**Sheets that contain selenium: mean nearest-neighbour distance, band gap, work function and density of states near the Fermi level**

The table below lists the mean nearest-neighbour distance, band gap, work function and density of states near the Fermi level of 8 sheets that contain selenium, all calculated with rev-vdW-DF2 in VASP.

| crystal | form | mean nearest-neighbour distance (Å) | band gap (eV) | work function (eV) | DOS within 0.2 eV of the Fermi level (states/eV per atom) |
|---|---|---|---|---|---|
| AlCuSe2 | 3 layers | 2.502 | 0.00 | 4.7 | 0.20 |
| VFe2Se4 | single layer | 2.457 | 0.00 | 5.0 | 0.65 |
| In2SnSe4 | single layer | 2.752 | 0.00 | 5.5 | 0.27 |
| TiSe2 | parallel, Se over a deeper Se | 2.554 | 0.00 | 5.5 | 0.31 |
| PtSe2 | 4 layers | 2.533 | 0.00 | 5.0 | 0.23 |
| MnGe2Se4 | single layer | 2.532 | 0.00 | 5.3 | 0.31 |
| Ga2TeSe2 | 2 layers | 2.613 | 0.00 | 5.5 | 0.29 |
| NbWSe4 | single layer | 2.557 | 0.00 | 5.6 | 0.60 |

As a rough rule, crystals with a larger mean nearest-neighbour distance here also tend to have a larger work function, though not in every case. Compare In2SnSe4 with NbWSe4. Although In2SnSe4 has the larger mean nearest-neighbour distance, 2.752 Å against 2.557 Å, its work function of 5.5 eV is smaller than that of NbWSe4, 5.6 eV.